# Debye temperature, Young's modulus and minimum optical phonon frequency in crystals of space group P3m1 that contain tellurium

This table gives Debye temperature, Young's modulus and minimum optical phonon frequency for 10 crystals of space group P3m1 that contain tellurium, all values calculated with SevenNet-0 in SevenNet.

| crystal | elastic Debye temperature (K) | Young's modulus (GPa) | min. optical phonon at Γ (cm⁻¹) |
|---|---|---|---|
| Zn3TeS2 | 245.05 | 54.49 | 47.18 |
| Zn7HgTe2S6 | 232.30 | 52.29 | 20.33 |
| Zn4TeSe3 | 215.35 | 49.42 | 34.11 |
| Mg3TeS2 | 274.45 | 44.12 | 54.62 |
| AlCuTe2 | 192.62 | 42.33 | 47.52 |
| Mg4TeSe3 | 236.01 | 41.64 | 36.73 |
| Sn2PbTe2Se | 143.98 | 34.00 | 11.56 |
| ZnCd2HgTe4 | 135.00 | 28.19 | 20.53 |
| Cu7HgTe2S6 | 158.96 | 26.35 | 14.36 |
| AlAuTe2 | 126.48 | 24.97 | 33.79 |

Young's modulus and Debye temperature tend to rise together, a higher Young's modulus mostly going with a higher Debye temperature. Although the Young's modulus of Zn7HgTe2S6 is higher than that of Mg3TeS2 (52.29 GPa against 44.12 GPa), its Debye temperature is lower (232.30 K against 274.45 K). Of the crystals listed, Zn3TeS2 has the highest Young's modulus (54.49 GPa) and AlAuTe2 the lowest Young's modulus (24.97 GPa). The 4 crystals that contain zinc have a mean Young's modulus of 46.10 GPa, the others one of 35.57 GPa.